Table of basal-plane thermal expansion coefficient at 300 K and entropy at 298 K for crystals that contain strontium

This table gives basal-plane thermal expansion coefficient at 300 K and entropy at 298 K for 9 crystals that contain strontium, all values calculated with PET-OMAD-S in UPET 0.3.1.

| crystal | structure | basal-plane thermal expansion coefficient at 300 K (×10⁻⁶/K) | entropy at 298 K (J/(K·mol of atoms)) |
|---|---|---|---|
| SrSi2 | I4_1/amd | 32.18 | 30 |
| SrAuSb | P6_3/mmc | 13.64 | 48 |
| SrZn2N2 | P-3m1 | 9.57 | 25 |
| SrClF | P4/nmm | 31.41 | 32 |
| SrLiP | P6_3/mmc | 24.67 | 30 |
| SrCu2Se2 | I4/mmm | 23.35 | 43 |
| SrMg2As2 | P-3m1 | 11.61 | 33 |
| SrGa2 | P6/mmm | 25.81 | 42 |
| SrMg2Sb2 | P-3m1 | 9.17 | 38 |

SrSi2 has the largest basal-plane thermal expansion coefficient at 300 K in the table, at 32.18 ×10⁻⁶/K, and SrMg2Sb2 the smallest, at 9.17 ×10⁻⁶/K. The basal-plane thermal expansion coefficient at 300 K of these crystals shows no clear dependence on their entropy at 298 K.